**Crystals that contain tungsten and their calculated densities of states near the Fermi level**

For 13 crystals that contain tungsten, the table gives the densities of states near the Fermi level as obtained from WC calculations carried out with FLEUR. The geometries entering these calculations come from an earlier relaxation with r2SCAN. Unlike the other columns, the mean atomic mass needs no calculation. It is fixed by the formula alone.

| crystal | DOS within 0.2 eV of the Fermi level (states/eV per atom) | mean atomic mass (u) |
|---|---|---|
| AgW (Pmma) | 0.72 | 146 |
| TaNb2WC2 (P3m1) | 0.36 | 96 |
| TaWCN (P3m1) | 0.39 | 98 |
| Ti2InW (P4/mmm) | 0.67 | 99 |
| WSiGe (Fdd2) | 0.41 | 95 |
| W2MoSi3Ge3 (I4mm) | 0.17 | 85 |
| TiCuRhW (P4mm) | 0.76 | 100 |
| NbW2Si6 (C222) | 0.25 | 70 |
| Zr3W2N5 (P-6m2) | 0.26 | 71 |
| Ta3WSi2 (Fmm2) | 0.73 | 130 |
| NbWC2 (Pmm2) | 0.63 | 75 |
| WGe2 (I4/mmm) | 0.28 | 110 |
| TaW (Cmm2) | 0.72 | 182 |

If the crystals are compared in pairs, the one with the higher density of states near the Fermi level mostly has the higher mean atomic mass too. An exception is found in NbWC2 and WGe2, where the crystal with the higher density of states near the Fermi level, NbWC2 (0.63 states/eV per atom against 0.28 states/eV per atom), has the lower mean atomic mass, 75 u against 110 u. The highest density of states near the Fermi level in the table belongs to TiCuRhW (0.76 states/eV per atom), the lowest to W2MoSi3Ge3 (0.17 states/eV per atom).